Table of density and band gap for crystals that contain oxygen

Below are the density and band gap of 14 crystals that contain oxygen. The values come from vdW-DF-cx calculations done in SIESTA 5.4.2, not from measurement. The column with the mean atomic mass needs no calculation, since the formula fixes it.

```
crystal,density (g/cm³),mean atomic mass (u),band gap (eV)
Al3GaO6 (R3),4.55,24.67,4.5
LuAlO3 (I4/mcm),8.36,49.99,3.9
Ba3ZrHf2O9 (Cmmm),7.60,66.95,3.3
HfTiO4 (Pnc2),7.18,48.39,3.2
Zr2HfTiO8 (C222),5.48,44.73,3.0
MgZnO2 (R-3m),5.19,30.42,2.6
Rb2KCr2AgO8 (P-3m1),3.92,39.28,2.5
RbK2Cr2AgO8 (P-3m1),3.65,35.97,2.3
SnPbO3 (P4/mbm),8.93,74.78,1.3
ZrHfSe2O2 (Pmm2),6.45,76.61,0.7
InBiSO2 (I4mm),7.64,77.57,0.2
HfW2GeO8 (Immm),9.27,62.23,0.0
GaInO2 (P6_3/mmc),6.91,54.14,0.0
Ti2NbWO8 (Immm),6.32,41.71,0.0
```

The density ranges from 3.65 g/cm³ for RbK2Cr2AgO8 to 9.27 g/cm³ for HfW2GeO8. The density and the mean atomic mass broadly follow each other in this table: where one is higher, the other is mostly higher. Compare LuAlO3 and ZrHfSe2O2: LuAlO3 has a higher density, 8.36 g/cm³ against 6.45 g/cm³, and still its mean atomic mass of 49.99 u is lower than the 76.61 u of ZrHfSe2O2. Comparing ZrHfSe2O2 with LuAlO3, the heavier atoms belong to ZrHfSe2O2, but so does the larger volume per atom (19.7 Å³ against 9.9 Å³). Density is mean atomic mass over volume per atom, and here the volume wins, so ZrHfSe2O2 is the less dense of the two.